**Densities of states near the Fermi level of crystals of two elements, calculated values**

Here are the calculated densities of states near the Fermi level for 8 crystals of two elements, obtained with WC in Quantum ESPRESSO 7.5. The crystal structures had been relaxed with PBEsol before these calculations. Unlike the other columns, the mean atomic mass follows directly from the formula.

```
crystal  structure  DOS within 0.2 eV of the Fermi level (states/eV per atom)  mean atomic mass (u)
TaRe        P4/nmm                                                       0.65                 183.6
InBi        P4/nmm                                                       0.27                 161.9
HfSn         P2_13                                                       0.84                 148.6
IrSi          Pnma                                                       0.40                 110.2
Cu5Pt         R-3m                                                       0.43                  85.5
CrGe         P2_13                                                       0.96                  62.3
CoCu          R-3m                                                       0.96                  61.2
Co3Si2       P-6m2                                                       0.90                  46.6
```

There is a tendency for the mean atomic mass to be lower in crystals whose density of states near the Fermi level is higher. Not every pair follows the tendency. TaRe has a higher density of states near the Fermi level than IrSi (0.65 states/eV per atom against 0.40 states/eV per atom), yet its mean atomic mass of 183.6 u is higher than the 110.2 u of IrSi.